Crystals of four elements: mean nearest-neighbour distance, transverse speed of sound and elastic constant C13

For 9 crystals of four elements the mean nearest-neighbour distance, transverse speed of sound and elastic constant C13 were computed with PBEsol, using the unnamed code, and the results are listed below.

```
crystal	structure	mean nearest-neighbour distance (Å)	transverse speed of sound (km/s)	C13 (GPa)
TiVMo2N4	P3m1	2.10	5.50	189.2
TiTaNb2N4	P4mm	2.16	3.90	185.6
GaAuSnS4	I-4	2.34	1.71	32.4
Mg2Zn2Te3Se	R3m	2.62	1.89	29.0
AlInAsP	P3m1	2.47	2.80	37.2
Hf2TiSiO8	I-4m2	1.78	3.40	145.2
In2CuPSe2	I-4m2	2.47	2.16	53.4
Al2GaSbAs2	P3m1	2.49	2.81	32.9
CrMo3C2N2	P-6m2	2.11	5.43	202.7
```

- At the top end of the transverse speed of sound column sits TiVMo2N4 with 5.50 km/s. At the bottom end sits GaAuSnS4 with 1.71 km/s.
- If you compare elastic constants C13 and transverse speeds of sound, the crystals with the higher elastic constants C13 mostly also have the higher transverse speeds of sound.
- In2CuPSe2 and Al2GaSbAs2 are a case where the trend breaks. Although In2CuPSe2 has the higher elastic constant C13, at 53.4 GPa versus 32.9 GPa, its transverse speed of sound is lower, at 2.16 km/s versus 2.81 km/s.
- Compare TiVMo2N4 with TiTaNb2N4: the elastic constant C13 is 189.2 GPa versus 185.6 GPa, nearly equal, but the transverse speed of sound is 5.50 km/s versus 3.90 km/s.
- Splitting the table helps here: the 3 crystals that contain nitrogen average 4.94 km/s in transverse speed of sound, the others 2.46 km/s.

It is worth remembering that a calculation of this type cannot say whether a crystal can be made. Some of the ones listed here exist only on paper.